# Calculated substitution energy, change in volume per atom and distance to the site's neighbours for point defects in crystals that contain carbon

For 9 point defects in crystals that contain carbon, the substitution energy, change in volume per atom and distance to the site's neighbours given here come from PBE calculations run in VASP.

\begin{tabular}{lrrrrr}
\hline
crystal & crystal structure & defect & substitution energy (eV) & change in volume (\%) & mean distance to neighbours (Å) \\
\hline
C & diamond & As-doped, cell of 54 atoms & 10.1 & 4.05 & 1.79 \\
Ti3CN2 & P-3m1 & Sn-doped, cell of 24 atoms & 6.7 & 3.17 & 2.17 \\
Si6GeC5 & Cm & B-doped, cell of 24 atoms & 0.0 & 1.63 & 1.98 \\
SiC & P3m1 & B-doped, cell of 40 atoms & 2.0 & 1.10 & 1.96 \\
TiTa3C4 & Pm-3m & Nb-doped, cell of 32 atoms & 0.8 & 0.52 & 2.26 \\
GeC7 & P-43m & Si-doped, cell of 64 atoms & -2.2 & -0.51 & 1.77 \\
Si3GePb3C5 & P3m1 & Sb-doped, cell of 36 atoms & -0.4 & -0.83 & 2.14 \\
TiWPC & P-6m2 & O-doped, cell of 32 atoms & -1.5 & -1.66 & 2.41 \\
KAuC2N2 & R-3 & Na-doped, cell of 36 atoms & 0.4 & -4.19 & 2.63 \\
\hline
\end{tabular}

The substitution energy ranges from -2.2 eV for Si-doped GeC7 to 10.1 eV for As-doped C. Where the substitution energy is higher, the change in volume per atom is mostly larger too. Na-doped KAuC2N2 and Si-doped GeC7 go against this tendency: Na-doped KAuC2N2 has the higher substitution energy (0.4 eV against -2.2 eV), yet its change in volume per atom is smaller (-4.19 % against -0.51 %). For the 3 crystals that contain germanium, the mean substitution energy comes to -0.9 eV, while the other crystals give 3.1 eV. The defects are neutral, and their energies are for atoms exchanged with the pure elements.